Below are the densities of states near the Fermi level of 13 crystals that contain silicon, obtained from r2SCAN calculations in VASP. The calculations rest on structures relaxed earlier with PBEsol. Unlike the other columns, the mean atomic mass comes from the formula, not from the calculations.

| crystal | structure | mean atomic mass (u) | DOS within 0.2 eV of the Fermi level (states/eV per atom) |
|---|---|---|---|
| Si2GeSn | P-6m2 | 62 | 0.11 |
| Si2GeSnC2 | P3m1 | 45 | 0.12 |
| ZrTiSi4 | Amm2 | 42 | 0.21 |
| Ni3Pt3SiGe2 | Pm | 104 | 0.24 |
| Pt2Si3 | P6_3/mmc | 95 | 0.25 |
| Si2Ge2PbC | P3m1 | 70 | 0.26 |
| HfTaMoSi6 | P2 | 69 | 0.26 |
| YAl2Si2 | P-3m1 | 40 | 0.30 |
| CdPdSi | Fmmm | 82 | 0.31 |
| HfTaSi4 | Amm2 | 79 | 0.41 |
| ZrTaSi2 | P2_1/m | 82 | 0.42 |
| Pt4SiGe | P-6m2 | 147 | 0.43 |
| CrSi | P2_13 | 40 | 0.97 |

At the top of the density of states near the Fermi level scale stands CrSi with 0.97 states/eV per atom, at the bottom Si2GeSn with 0.11 states/eV per atom. Between the density of states near the Fermi level and the mean atomic mass of these crystals there is no clear connection.